## Band gap, electron affinity and ionisation energy for sheets that contain titanium

The table lists the band gap, electron affinity and ionisation energy of 9 sheets that contain titanium. All values were calculated with HSE06 in VASP. Before these calculations, the geometries were relaxed with PBE+D3(BJ).

| crystal | form | band gap (eV) | electron affinity (eV) | ionisation energy (eV) |
|---|---|---|---|---|
| TiIrBr6 | single layer | 2.493 | 4.2 | 6.676 |
| HfTiN2Cl2 | single layer | 2.199 | 4.8 | 6.993 |
| TiBrN | single layer | 1.621 | 5.3 | 6.931 |
| Hf3TiS8 | 3 layers | 1.402 | 5.3 | 6.719 |
| Hf2TiSnS8 | single layer | 1.329 | 5.5 | 6.869 |
| TiS3 | single layer | 1.141 | 4.7 | 5.841 |
| TiSe2 | parallel, Se over Se | 1.125 | 5.4 | 6.488 |
| HfTiS4 | 2 layers | 1.025 | 5.5 | 6.483 |
| TiS2 | single layer | 0.579 | 5.5 | 6.052 |

In most cases, where the band gap is larger, the ionisation energy is higher. The trend fails for TiIrBr6 against TiBrN. Band gap: 2.493 eV and 1.621 eV. Ionisation energy: 6.676 eV and 6.931 eV. The ionisation energy of TiIrBr6 is lower despite the larger band gap. Split the table by whether the crystals contain sulfur. The 5 that do have a mean ionisation energy of 6.393 eV. The others have 6.772 eV.